# Crystals of two elements: minimum optical phonon frequency, Poisson's ratio, elastic constant C33 and Debye temperature

The following table gives minimum optical phonon frequency, Poisson's ratio, elastic constant C33 and Debye temperature for 11 crystals of two elements. The values were obtained from PBE calculations performed with CP2K.

\begin{tabular}{lrrrrr}
\hline
crystal & structure & min. optical phonon at Γ (cm⁻¹) & Poisson's ratio & C33 (GPa) & elastic Debye temperature (K) \\
\hline
YB2 & P6/mmm & 345.96 & 0.1474 & 337.7 & 781.6 \\
TaN & WC type & 509.45 & 0.2089 & 829.2 & 599.1 \\
TaB2 & P6/mmm & 403.44 & 0.2258 & 458.7 & 642.8 \\
TiO2 & P4\_2/mnm & -101.42 & 0.2781 & 472.2 & 768.6 \\
PdRu & P4/mmm & 154.60 & 0.2951 & 325.7 & 419.9 \\
Ge3C & R3m & 83.31 & 0.2348 & 200.8 & 396.6 \\
TlCd3 & R-3m & 18.77 & 0.4377 & 41.0 & 77.5 \\
FeSi2 & P4/mmm & 222.14 & 0.2210 & 455.6 & 710.5 \\
ZnS & wurtzite & 69.75 & 0.2995 & 135.5 & 347.2 \\
ZnSe & wurtzite & 52.59 & 0.2975 & 110.3 & 264.8 \\
MoSi2 & P6\_222 & 194.66 & 0.2065 & 417.4 & 680.2 \\
\hline
\end{tabular}

Of all entries, the Poisson's ratio is highest for TlCd3, at 0.4377, and lowest for YB2, at 0.1474. As a rule, though not without exception, the crystals with a higher Poisson's ratio show a lower Debye temperature. The tendency does not hold for TiO2 compared with TaN. Although the Poisson's ratio of TiO2 is higher, 0.2781 as opposed to 0.2089, its Debye temperature of 768.6 K is higher than the 599.1 K of TaN. Imaginary phonon frequencies appear in the table as negative values. When one occurs, the structure cannot be regarded as stable in this form.